## Crystals that contain zirconium: formation energy, mean nearest-neighbour distance and degree of spin polarisation near the Fermi level

For 8 crystals that contain zirconium we calculated the formation energy, mean nearest-neighbour distance and degree of spin polarisation near the Fermi level with PBE, using CP2K, and collected the results in the table below.

```
crystal,structure,formation energy (eV/atom),mean nearest-neighbour distance (Å),degree of spin polarisation (%)
ZrCu,CsCl type,-0.13,2.835,7.71
ZrCoNiSi2,I-4m2,-0.78,2.392,5.37
ZrCrN2,P4/mmm,-1.15,2.205,33.05
ZrNbCrN3,Imm2,-1.11,2.153,25.94
Sr2ZrRuO6,C2/m,-2.55,2.134,99.28
ZrRuPb2O6,Pmm2,-1.64,2.115,62.13
ZrCr2N3,I4/mmm,-0.93,2.066,9.74
ZrCoH3,Cmcm,-0.39,1.755,7.99
```

The highest degree of spin polarisation near the Fermi level here is that of Sr2ZrRuO6, 99.28 %, and the lowest is that of ZrCoNiSi2, 5.37 %. Across the table, a higher formation energy tends to go with a lower degree of spin polarisation near the Fermi level. ZrCu and ZrCoNiSi2 go against this tendency. ZrCu has the higher formation energy of the two (-0.13 eV/atom against -0.78 eV/atom), yet its degree of spin polarisation near the Fermi level (7.71 %) is higher than that of ZrCoNiSi2 (5.37 %).